Calculations with PBEsol in Quantum ESPRESSO 7.5 were performed for 18 crystals of two elements, and the resulting formation energies are collected in the table below. The values of the mean atomic mass follow directly from the chemical formula and are not calculated results.

```
crystal    structure  mean atomic mass (u)  formation energy (eV/atom)
NbO2          I4_1/a                    42                      −2.648
SnO2           Fd-3m                    50                      −1.491
CdO      zinc blende                    64                      −0.995
TlCl       rock salt                   120                      −0.971
YHg        CsCl type                   145                      −0.614
NbAs2           C2/m                    81                      −0.586
Ba2N            R-3m                    96                      −0.532
LiGe        I4_1/amd                    40                      −0.307
PdGe       CsCl type                    90                      −0.300
LiCd3     Cu3Au type                    86                      −0.166
TiCu          P4/nmm                    56                      −0.155
TiAg          P4/nmm                    78                      −0.077
Mn3Ge     Cu3Au type                    59                      −0.066
Si5Ge2           R3m                    41                       0.011
InN        rock salt                    64                       0.123
NiRu            R-3m                    80                       0.172
Sn3P4         P6_3/m                    69                       0.263
WP         rock salt                   107                       0.339
```

In this set, the formation energy is highest for WP and lowest for NbO2, with values of 0.339 eV/atom and −2.648 eV/atom. In this set of crystals, the mean atomic mass shows no clear dependence on the formation energy. The mean formation energy is −1.711 eV/atom among the 3 crystals that contain oxygen and −0.191 eV/atom among those that do not.